For 9 crystals that contain chlorine we have calculated the band gaps with HSE06, using the unnamed code, and the results are collected in the following table. A word on the structures: they were relaxed with PBE+D3(BJ) before the calculations reported here. Unlike the other columns, the mean atomic mass is not calculated but follows from the formula alone.

| crystal | structure | band gap (eV) | mean atomic mass (u) |
|---|---|---|---|
| HfTiCl8 | P2 | 3.7 | 51.0 |
| NbCl5 | P2_1/c | 3.2 | 45.0 |
| Al2PBrCl2 | P2/m | 2.7 | 39.3 |
| Sc2PBrCl2 | P2/m | 2.1 | 45.3 |
| Ti2BrN2Cl | Pmm2 | 1.6 | 39.9 |
| Ti2Cd2P3Cl3 | C2/m | 0.9 | 52.0 |
| ScVCl6 | P-31m | 0.0 | 38.6 |
| TiCl2 | CdI2 type | 0.0 | 39.6 |
| InCuAsCl | R3m | 0.0 | 72.2 |

Between the mean atomic mass and the band gap no clear relation can be seen in this table.